Calculated entropy at 298 K and transverse speed of sound of crystals of space group Cmmm that contain silicon

The following 12 crystals of space group Cmmm that contain silicon were calculated with PBEsol in VASP, and the table gives their entropy at 298 K and transverse speed of sound.

```
crystal,entropy at 298 K (J/(K·mol of atoms)),transverse speed of sound (km/s)
Si3SnO8,11,5.595
Si2GeSnO8,13,5.093
HfSi2SnO8,15,4.464
Si2SnPbO8,16,3.968
ScZrCo4Si4,22,4.184
ScHfCo4Si4,23,3.816
ZrHfCo4Si4,23,3.850
ScZrNi4Si4,24,3.640
ScHfNi4Si4,25,3.255
ZrHfNi4Si4,25,3.388
SrCaCu4Si4,29,3.499
SrLaCu4Si4,30,3.350
```

The entropy at 298 K and the transverse speed of sound broadly move in opposite directions: a higher entropy at 298 K usually comes with a lower transverse speed of sound. A counterexample is SrCaCu4Si4 against ScHfNi4Si4: its entropy at 298 K is higher (29 J/(K·mol of atoms) against 25 J/(K·mol of atoms)), but its transverse speed of sound of 3.499 km/s is higher than the 3.255 km/s of ScHfNi4Si4. Si3SnO8 has the highest transverse speed of sound in this set (5.595 km/s). The lowest value is that of ScHfNi4Si4 (3.255 km/s).